The table lists elastic constant C11 and elastic constant C44 for 13 crystals of space group Fd-3m, calculated with PBEsol in the unnamed code.

| crystal | C11 (GPa) | C44 (GPa) |
|---|---|---|
| Y2Mn2O7 | 355.89 | 118.2 |
| Lu2Ge2O7 | 397.89 | 114.8 |
| Ni3N4 | 344.44 | 93.9 |
| Si2Sb2O7 | 358.76 | 89.8 |
| Lu2Sn2O7 | 336.12 | 89.1 |
| Mn2Sb2O7 | 313.19 | 85.6 |
| Hf2Sb2O7 | 277.36 | 71.7 |
| Ti2Sb2O7 | 306.55 | 69.5 |
| Si2C | 187.52 | 56.9 |
| Ni3S4 | 207.41 | 45.2 |
| Ga3Te4 | 53.22 | 22.3 |
| NaIn | 34.60 | 21.3 |
| RbIn | 30.33 | 6.9 |

The highest elastic constant C11 in the table belongs to Lu2Ge2O7 (397.89 GPa), the lowest to RbIn (30.33 GPa). On the whole, elastic constant C44 follows elastic constant C11. Entries with a higher elastic constant C11 mostly show a higher elastic constant C44. The tendency does not hold for Lu2Ge2O7 compared with Y2Mn2O7. Although the elastic constant C11 of Lu2Ge2O7 is higher (397.89 GPa against 355.89 GPa), its elastic constant C44, 114.8 GPa, is lower than the 118.2 GPa of Y2Mn2O7. Splitting the table into the 7 crystals that contain oxygen and the remainder gives mean elastic constants C11 of 335.11 GPa and 142.92 GPa, respectively.